Volume per atom and band gap of crystals that contain phosphorus: calculated values

The following table presents the volume per atom and band gap of 13 crystals that contain phosphorus, as calculated with r2SCAN+D4 using the unnamed plane-wave code.

\begin{tabular}{lrr}
\hline
crystal & volume per atom (Å³) & band gap (eV) \\
\hline
Th2AsP (P4/mmm) & 23.2 & 0.00 \\
CuAgSi4P6 (Cm) & 18.4 & 0.00 \\
In2PN (Pmn2\_1) & 19.9 & 0.00 \\
KP3 (I4/mcm) & 46.3 & 0.00 \\
GaBPN (P-6m2) & 16.5 & 0.40 \\
B2PN (P-6m2) & 13.3 & 0.56 \\
Al2AsP (P2\_1/m) & 22.2 & 0.60 \\
Al2PN (Pmn2\_1) & 14.5 & 0.65 \\
B6P5N (P31m) & 10.5 & 0.99 \\
Ga4AsP3 (Amm2) & 20.6 & 1.65 \\
Al5As2P3 (R3m) & 21.3 & 1.69 \\
AlGa4InP6 (R3) & 20.9 & 1.73 \\
AlP (wurtzite) & 20.4 & 2.29 \\
\hline
\end{tabular}

In the present set, the volume per atom offers no clear indication of the band gap. On average, the band gap is 1.39 eV for the 5 crystals that contain aluminium and 0.45 eV for the others.